Crystals that contain oxygen and their minimum optical phonon frequency and net spin moment per atom

PBEsol calculations performed in the unnamed plane-wave code provide the minimum optical phonon frequency and net spin moment per atom of the 10 crystals that contain oxygen collected here.

```
crystal	structure	min. optical phonon at Γ (cm⁻¹)	net moment per atom (μB)
Mn3PO7	R3m	-64	1.09
ScFeBi2O6	R3	83	0.50
NaCoTeO	R3m	97	0.48
Ba2Al3FeO8	P3	-27	0.36
SrMnWO6	P312	74	0.33
MnNiC2O6	R-3	176	0.30
ZrVO4	Pc	130	0.17
VCdO3	P4mm	97	0.11
MgCu3O4	P4/mmm	107	0.10
Ir3WO8	Immm	126	0.07
```

Among these crystals, MnNiC2O6 has the highest minimum optical phonon frequency (176 cm⁻¹) and Mn3PO7 the lowest minimum optical phonon frequency (-64 cm⁻¹). Minimum optical phonon frequency and net spin moment per atom are negatively correlated in this set: crystals whose minimum optical phonon frequency is higher mostly have a smaller net spin moment per atom. This does not apply to every pair. MnNiC2O6 has a higher minimum optical phonon frequency than MgCu3O4 (176 cm⁻¹ and 107 cm⁻¹) and nevertheless a larger net spin moment per atom (0.30 μB and 0.10 μB). Where the table gives a negative phonon frequency, the frequency is imaginary. The corresponding structure is therefore not stable in this form. Not all of these crystals are necessarily makeable, and calculations of this kind do not decide the matter. Some exist only on paper.